Calculated values of change in volume per atom and distance to the site's neighbours for bismuth-doped crystals

The following table collects the calculated change in volume per atom and distance to the site's neighbours of 11 bismuth-doped crystals. The calculations were carried out in VASP 6.6.1 at the r2SCAN+rVV10 level.

| crystal | crystal structure | defect | change in volume (%) | mean distance to neighbours (Å) |
|---|---|---|---|---|
| NbW3Se8 | Pmm2 | Bi-doped, cell of 24 atoms | 5.01 | 2.7635 |
| HfTiS4 | P-3m1 | Bi-doped, cell of 24 atoms | 3.74 | 2.9662 |
| IrTe2 | CdI2 type | Bi-doped, cell of 27 atoms | 3.20 | 2.9963 |
| WMoSe2S2 | P3m1 | Bi-doped, cell of 36 atoms | 2.22 | 2.8764 |
| Hf2TiSe3S3 | P3m1 | Bi-doped, cell of 36 atoms | 1.65 | 2.8835 |
| Cd3TeSeS | P3m1 | Bi-doped, −1.5% biaxial strain in the (0001) plane, cell of 24 atoms | 1.05 | 2.8207 |
| SnSb4Se7 | P-3m1 | Bi-doped, cell of 48 atoms | 0.75 | 2.9533 |
| Mo2Te3S | P3m1 | Bi-doped, cell of 24 atoms | 0.24 | 2.8773 |
| HfPtSnSe6 | P3m1 | Bi-doped, cell of 36 atoms | 0.19 | 2.8241 |
| Mo2TeSe2S | P3m1 | Bi-doped, cell of 24 atoms | 0.13 | 2.8929 |
| NbMoTe2Se2 | P-6m2 | Bi-doped, cell of 24 atoms | -0.16 | 2.9012 |

With respect to the change in volume per atom, the extremes are Bi-doped NbW3Se8 at 5.01 % and Bi-doped NbMoTe2Se2 at -0.16 %. A relation between the distance to the site's neighbours and the change in volume per atom is not apparent from these data. Of the crystals listed, 4 contain molybdenum. Their mean change in volume per atom is 0.61 %, while that of the others is 2.23 %.